Each row holds one of 9 point defects in crystals that contain zirconium, together with its maximum shift of a host atom and defect formation energy. The values come from PET-MAD-S 1.6 calculations run in UPET 0.3.1.

\begin{tabular}{lrrrr}
\hline
crystal & crystal structure & defect & max. shift of a host atom (Å) & defect formation energy (eV) \\
\hline
Zr2HfTiN4 & Pmm2 & Zr-on-Ti antisite, cell of 32 atoms & 0.043 & -0.4 \\
MgZr2PbS6 & Pmm2 & Pb interstitial, cell of 31 atoms & 0.433 & 0.2 \\
ZrAg & R-3m & Zr vacancy, cell of 31 atoms & 0.750 & 0.9 \\
Zr2CuOs & P4/mmm & Zr-on-Cu antisite, cell of 32 atoms & 0.067 & 1.2 \\
ZrTaCN & R3m & N vacancy, cell of 27 atoms & 0.055 & 2.4 \\
ZrPtSi & Pnma & Pt vacancy, cell of 23 atoms & 0.101 & 3.0 \\
Zr2Ge2SeS & P4mm & Se vacancy, cell of 23 atoms & 0.086 & 3.3 \\
ZrAs & P6\_3/mmc & As vacancy (site 2 of 2), cell of 31 atoms & 0.141 & 3.9 \\
ZrHfGe2S2 & P4mm & Zr vacancy, cell of 23 atoms & 0.092 & 3.9 \\
\hline
\end{tabular}

No clear connection between defect formation energy and maximum shift of a host atom can be seen in these data.

The defects are neutral, and their energies are for atoms exchanged with the pure elements.